Here are 15 crystals of three elements with their shear modulus, bulk modulus and transverse speed of sound. These values come from PET-OMat-S calculations run in UPET.

<table>
<tr><th>crystal</th><th>shear modulus (GPa)</th><th>bulk modulus (GPa)</th><th>transverse speed of sound (km/s)</th></tr>
<tr><td>VMoN2 (P-6m2)</td><td>195</td><td>347.0</td><td>5.0</td></tr>
<tr><td>HfWN2 (Imm2)</td><td>169</td><td>301.0</td><td>3.4</td></tr>
<tr><td>ZrNb4N5 (R-3m)</td><td>86</td><td>263.8</td><td>3.3</td></tr>
<tr><td>ZrHf4N5 (Immm)</td><td>134</td><td>250.7</td><td>3.3</td></tr>
<tr><td>Fe3Co3Ni2 (P2/m)</td><td>64</td><td>169.0</td><td>2.7</td></tr>
<tr><td>Fe2Pd5Pt (P4/mmm)</td><td>68</td><td>153.8</td><td>2.4</td></tr>
<tr><td>Mn2Fe5Co (C2/m)</td><td>83</td><td>146.9</td><td>3.2</td></tr>
<tr><td>YInN2 (C2/m)</td><td>89</td><td>146.7</td><td>3.6</td></tr>
<tr><td>Al3Cu2Ru (P4/mmm)</td><td>72</td><td>138.9</td><td>3.4</td></tr>
<tr><td>PdPtGe2 (Pmc2_1)</td><td>46</td><td>131.9</td><td>2.1</td></tr>
<tr><td>MnAuSi (half-Heusler)</td><td>24</td><td>98.3</td><td>1.7</td></tr>
<tr><td>Cu5Au3Sn8 (Pm)</td><td>26</td><td>73.4</td><td>1.7</td></tr>
<tr><td>Mg2MnSe3 (Immm)</td><td>39</td><td>65.0</td><td>2.9</td></tr>
<tr><td>Li2In5Ag (I4/mmm)</td><td>15</td><td>39.5</td><td>1.5</td></tr>
<tr><td>CrSe2O6 (P2_1/c)</td><td>21</td><td>30.2</td><td>2.4</td></tr>
</table>

In this set, VMoN2 has the highest transverse speed of sound, 5.0 km/s, and Li2In5Ag the lowest, 1.5 km/s. As a rough rule, crystals with a higher shear modulus here also tend to have a higher transverse speed of sound, though not in every case. For Fe2Pd5Pt and Mg2MnSe3, the shear modulus is 68 GPa and 39 GPa, and the transverse speed of sound is 2.4 km/s and 2.9 km/s. Here the crystal with the higher shear modulus has the lower transverse speed of sound, against the tendency. If you take the 5 entries that contain nitrogen, their transverse speed of sound averages 3.7 km/s. For the others the average is 2.4 km/s.